**Computed effective hole mass, elastic constant C11 and minimum direct gap across a set of crystals of space group P-6m2 that contain oxygen**

This table reports the effective hole mass, elastic constant C11 and minimum direct gap of 12 crystals of space group P-6m2 that contain oxygen, calculated with PBEsol using the unnamed plane-wave code.

<table>
<tr><th>crystal</th><th>hole mass (mₑ)</th><th>C11 (GPa)</th><th>minimum direct gap (eV)</th></tr>
<tr><td>LuSc2AlO6</td><td>1.1</td><td>268</td><td>3.56</td></tr>
<tr><td>Sc2AlGaO6</td><td>1.1</td><td>317</td><td>3.37</td></tr>
<tr><td>Y2ScAlO6</td><td>1.4</td><td>260</td><td>3.13</td></tr>
<tr><td>Lu2ScAlO6</td><td>1.5</td><td>273</td><td>2.88</td></tr>
<tr><td>Y2GaInO6</td><td>1.1</td><td>243</td><td>2.64</td></tr>
<tr><td>Sc2GaInO6</td><td>1.2</td><td>272</td><td>2.60</td></tr>
<tr><td>AlGaIn2O6</td><td>1.8</td><td>289</td><td>2.12</td></tr>
<tr><td>LaLuO3</td><td>1.7</td><td>145</td><td>2.02</td></tr>
<tr><td>Sc2AgAuO4</td><td>0.5</td><td>211</td><td>1.96</td></tr>
<tr><td>LaScO3</td><td>1.5</td><td>157</td><td>1.93</td></tr>
<tr><td>ScAlBi2O6</td><td>1.4</td><td>195</td><td>1.53</td></tr>
<tr><td>LaScIn2O6</td><td>0.9</td><td>188</td><td>1.49</td></tr>
</table>

Moving to entries with a larger minimum direct gap, one usually finds that the elastic constant C11 is higher as well. Compared with AlGaIn2O6, Y2ScAlO6 has a larger minimum direct gap (3.13 eV vs. 2.12 eV) and still a lower elastic constant C11 (260 GPa vs. 289 GPa), contrary to the trend. At the upper end of the range of elastic constant C11 lies Sc2AlGaO6 with 317 GPa, and at the lower end LaLuO3 with 145 GPa. Averaged over the 3 entries that contain lanthanum, the elastic constant C11 is 163 GPa, whereas the remaining crystals average 259 GPa.